**Density and mean nearest-neighbour distance in crystals that contain titanium**

Here we look at 10 crystals that contain titanium. The table shows their density and mean nearest-neighbour distance. We calculated these values with PBEsol, using VASP. The mean atomic mass is not a calculated result. It follows directly from the chemical formula.

\begin{tabular}{lrrrr}
\hline
crystal & structure & mean atomic mass (u) & density (g/cm³) & mean nearest-neighbour distance (Å) \\
\hline
Zr2TiGeO8 & C222 & 35.91 & 4.7 & 1.9457 \\
MgTi4MnO8 & F-43m & 28.48 & 4.4 & 1.9779 \\
KLaTiSnO6 & F-43m & 44.06 & 5.9 & 2.1197 \\
Y2Ti2S2O5 & I4/mmm & 37.97 & 4.3 & 2.1425 \\
Ti3FeS6 & R-3 & 39.18 & 4.2 & 2.3059 \\
Ti2SeS & Pmc2\_1 & 51.69 & 5.4 & 2.4469 \\
TiSeS & Imma & 52.97 & 4.4 & 2.4476 \\
Ti3V3Si2Ge & P-62m & 47.25 & 5.5 & 2.5103 \\
Ti2CuPt & P4mm & 88.59 & 10.1 & 2.6107 \\
Ti2W5 & C2/m & 144.99 & 15.4 & 2.6990 \\
\hline
\end{tabular}

- There is a tendency in the table. Crystals with a higher mean atomic mass generally show a larger mean nearest-neighbour distance. It holds for most crystals, but not necessarily for all.
- Not every crystal follows this trend. Compare Zr2TiGeO8 with MgTi4MnO8. Zr2TiGeO8 has the higher mean atomic mass of the two, 35.91 u against 28.48 u. Yet its mean nearest-neighbour distance is smaller, 1.9457 Å against 1.9779 Å.
- The mean nearest-neighbour distance is largest for Ti2W5. Its value is 2.6990 Å. The mean nearest-neighbour distance is smallest for Zr2TiGeO8. Its value is 1.9457 Å.